**Table of volume per atom, density of states near the Fermi level and band gap: crystals that contain lanthanum**

This table holds the volume per atom, density of states near the Fermi level and band gap of 12 crystals that contain lanthanum, calculated with revTPSS in VASP. Mean atomic mass is taken from the formula and is not an output of the runs.

```json
[
  {"crystal": "La2Sb (I4/mmm)", "volume per atom (Å³)": 31.972, "DOS within 0.2 eV of the Fermi level (states/eV per atom)": 1.36, "band gap (eV)": 0.000, "mean atomic mass (u)": 133.19},
  {"crystal": "LaAlPb (I4_1md)", "volume per atom (Å³)": 27.581, "DOS within 0.2 eV of the Fermi level (states/eV per atom)": 0.38, "band gap (eV)": 0.000, "mean atomic mass (u)": 124.36},
  {"crystal": "LaYSb2 (P4/mmm)", "volume per atom (Å³)": 31.852, "DOS within 0.2 eV of the Fermi level (states/eV per atom)": 0.13, "band gap (eV)": 0.000, "mean atomic mass (u)": 117.83},
  {"crystal": "LaOs2Si2 (I4/mmm)", "volume per atom (Å³)": 17.484, "DOS within 0.2 eV of the Fermi level (states/eV per atom)": 0.52, "band gap (eV)": 0.000, "mean atomic mass (u)": 115.11},
  {"crystal": "LaZn (CsCl type)", "volume per atom (Å³)": 24.925, "DOS within 0.2 eV of the Fermi level (states/eV per atom)": 0.97, "band gap (eV)": 0.000, "mean atomic mass (u)": 102.14},
  {"crystal": "LaGa2 (P6/mmm)", "volume per atom (Å³)": 23.122, "DOS within 0.2 eV of the Fermi level (states/eV per atom)": 0.53, "band gap (eV)": 0.000, "mean atomic mass (u)": 92.79},
  {"crystal": "LaRu3Si2 (P6/mmm)", "volume per atom (Å³)": 16.394, "DOS within 0.2 eV of the Fermi level (states/eV per atom)": 0.90, "band gap (eV)": 0.000, "mean atomic mass (u)": 83.05},
  {"crystal": "LaO (rock salt)", "volume per atom (Å³)": 16.853, "DOS within 0.2 eV of the Fermi level (states/eV per atom)": 0.48, "band gap (eV)": 0.000, "mean atomic mass (u)": 77.45},
  {"crystal": "LaCu5 (P6/mmm)", "volume per atom (Å³)": 15.103, "DOS within 0.2 eV of the Fermi level (states/eV per atom)": 0.68, "band gap (eV)": 0.000, "mean atomic mass (u)": 76.11},
  {"crystal": "LaAl2Ge2 (P-3m1)", "volume per atom (Å³)": 22.174, "DOS within 0.2 eV of the Fermi level (states/eV per atom)": 0.36, "band gap (eV)": 0.000, "mean atomic mass (u)": 67.63},
  {"crystal": "LaTiO3 (cubic perovskite)", "volume per atom (Å³)": 12.225, "DOS within 0.2 eV of the Fermi level (states/eV per atom)": 0.41, "band gap (eV)": 0.000, "mean atomic mass (u)": 46.95},
  {"crystal": "LaB6 (Pm-3m)", "volume per atom (Å³)": 10.113, "DOS within 0.2 eV of the Fermi level (states/eV per atom)": 0.13, "band gap (eV)": 0.000, "mean atomic mass (u)": 29.11}
]
```

Of all entries, La2Sb comes out with the largest volume per atom (31.972 Å³). The smallest volume per atom is that of LaB6, at 10.113 Å³. As a rule in this table, a higher mean atomic mass goes together with a larger volume per atom. LaRu3Si2 and LaAl2Ge2 go against this. LaRu3Si2 has the higher mean atomic mass of the two, 83.05 u compared with 67.63 u, but its volume per atom, 16.394 Å³, is smaller than the 22.174 Å³ of LaAl2Ge2. LaOs2Si2 and LaGa2 also go against the trend: LaOs2Si2 has the higher mean atomic mass (115.11 u against 92.79 u), yet its volume per atom is smaller, 17.484 Å³ against 23.122 Å³ for LaGa2.